The table lists Poisson's ratio, lattice parameter a and density for 12 crystals with the antifluorite structure. All values were calculated with SevenNet-0 in SevenNet 0.13.0.

| crystal | Poisson's ratio | a (Å) | density (g/cm³) |
|---|---|---|---|
| Fe2Ni | 0.4184 | 5.426 | 7.09 |
| Be2Ge | 0.4027 | 5.443 | 3.73 |
| Cu2Ge | 0.4484 | 5.666 | 7.29 |
| Pd2Si | 0.3784 | 5.744 | 8.45 |
| Al2Cu | 0.3657 | 5.768 | 4.07 |
| Al2Au | 0.4202 | 6.064 | 7.47 |
| Ga2Au | 0.4290 | 6.211 | 9.33 |
| Mg2Si | 0.3224 | 6.363 | 1.98 |
| Mg2Ge | 0.3154 | 6.418 | 3.05 |
| K2O | 0.2691 | 6.470 | 2.31 |
| Mg2Sb | 0.3682 | 6.882 | 3.47 |
| In2Cd | 0.4350 | 6.988 | 6.66 |

Sorting by the Poisson's ratio roughly sorts the crystals by the density as well, in the same direction. One exception involves In2Cd and Pd2Si. Of the two, In2Cd has the higher Poisson's ratio, 0.4350 to 0.3784. Its density, at 6.66 g/cm³, is lower than the 8.45 g/cm³ of Pd2Si. Cu2Ge and Ga2Au are another exception. Cu2Ge has the higher Poisson's ratio, at 0.4484 against 0.4290. Yet its density is lower, at 7.29 g/cm³ against 9.33 g/cm³. The highest Poisson's ratio belongs to Cu2Ge. The lowest belongs to K2O. Averaged over the 3 crystals that contain magnesium, the Poisson's ratio is 0.3353. The remaining crystals give 0.3963.